Listed here are the mean nearest-neighbour distance, density of states near the Fermi level and net spin moment per atom of 10 films that contain nickel. All values were obtained from PBE calculations run in the unnamed code.

| crystal | crystal structure | film | mean nearest-neighbour distance (Å) | DOS within 0.2 eV of the Fermi level (states/eV per atom) | net moment per atom (μB) |
|---|---|---|---|---|---|
| NiPdRh(0001) | – | 14 Å, Ni at the surface | 2.6106 | 1.898 | 0.646 |
| Ni2PdPt(110) | Pmmm | 8.7 Å | 2.6036 | 1.625 | 0.560 |
| NiPt(100) | – | 9 Å, Pt at the surface | 2.5998 | 1.611 | 0.574 |
| Fe2NiRu(110) | P4/mmm | 6.3 Å | 2.4735 | 1.533 | 1.855 |
| NiAu(10-10) | R-3m | 6.5 Å | 2.5581 | 1.500 | 0.298 |
| Co4NiRh2(100) | Imm2 | 3.9 Å | 2.3937 | 1.467 | 1.448 |
| Fe3CoNi(0001) | – | 8 Å, Ni at the surface | 2.3841 | 0.878 | 2.114 |
| FeNiB2(100) | I-4m2 | 7.4 Å | 1.9274 | 0.573 | 0.328 |
| Al2CoNi(110) | – | 10 Å, Al at the surface | 2.4410 | 0.538 | 0.063 |
| La2NiS4(100) | I4/mmm | 7.0 Å | 2.5304 | 0.516 | 0.142 |

A higher density of states near the Fermi level mostly goes together with a larger mean nearest-neighbour distance in this table. An exception is found for Co4NiRh2(100) and La2NiS4(100): Co4NiRh2(100) has the higher density of states near the Fermi level of the two (1.467 states/eV per atom against 0.516 states/eV per atom), yet its mean nearest-neighbour distance is smaller (2.3937 Å against 2.5304 Å). The largest mean nearest-neighbour distance in the table is found for NiPdRh(0001) (2.6106 Å), and the smallest mean nearest-neighbour distance for FeNiB2(100) (1.9274 Å).